Below you will find 16 crystals that contain titanium. Their density, volume per atom and formation energy were calculated with LDA, and the unnamed code was the program used. The column with the mean atomic mass is worked out from the formula and is not an output of the calculations.

| crystal | structure | mean atomic mass (u) | density (g/cm³) | volume per atom (Å³) | formation energy (eV/atom) |
|---|---|---|---|---|---|
| ZrTi3O8 | Cmmm | 30.23 | 4.72 | 10.6 | −3.459 |
| Sr2TiTaO6 | P4/mmm | 50.01 | 6.87 | 12.1 | −3.437 |
| SrCaZrTiO6 | P-42_1m | 36.28 | 5.03 | 12.0 | −3.567 |
| TiTl4SnF12 | P-3m1 | 67.34 | 7.41 | 15.1 | −2.638 |
| TiTaO4 | Cmmm | 48.80 | 7.51 | 10.8 | −3.213 |
| TiGaO3 | R3c | 33.12 | 5.57 | 9.9 | −2.596 |
| Ca2ZrTiO6 | I4/m | 31.52 | 4.50 | 11.6 | −3.553 |
| LaTiAlPbO6 | F-43m | 51.70 | 7.76 | 11.1 | −3.150 |
| Ti2InAg | P4mm | 79.61 | 7.76 | 17.0 | −0.073 |
| BaTiO3 | cubic perovskite | 46.64 | 6.36 | 12.2 | −3.512 |
| Ba2TiSnO6 | P4mm | 53.72 | 6.87 | 13.0 | −3.045 |
| Sr2TiBiO6 | P4/mmm | 52.81 | 6.52 | 13.4 | −2.690 |
| Sr2TiSnO6 | P4mm | 43.78 | 5.92 | 12.3 | −3.039 |
| Sr2HfTiO6 | I4/m | 49.76 | 6.74 | 12.3 | −3.619 |
| TiV2RuO8 | Imm2 | 31.57 | 5.39 | 9.7 | −2.554 |
| HfTiV2O8 | Imm2 | 38.02 | 6.16 | 10.2 | −3.096 |

The 3 crystals that contain zirconium have a mean density of 4.75 g/cm³. For the others, the mean is 6.68 g/cm³. As a general pattern, the mean atomic mass tends to be higher where the density is higher. Some crystals may not follow it.

Not every pair follows it. Compare TiTaO4 and Sr2TiBiO6: the density of TiTaO4 is 7.51 g/cm³, that of Sr2TiBiO6 is 6.52 g/cm³, but for the mean atomic mass we find 48.80 u for TiTaO4 and 52.81 u for Sr2TiBiO6, so the mean atomic mass of TiTaO4 is lower. The atoms of Sr2TiBiO6 are heavier, yet Sr2TiBiO6 is the less dense of the two. The reason is that they take up more room: 13.4 Å³ per atom against 10.8 Å³ for TiTaO4. Density is mean atomic mass divided by volume per atom, so the extra volume more than makes up for the extra mass.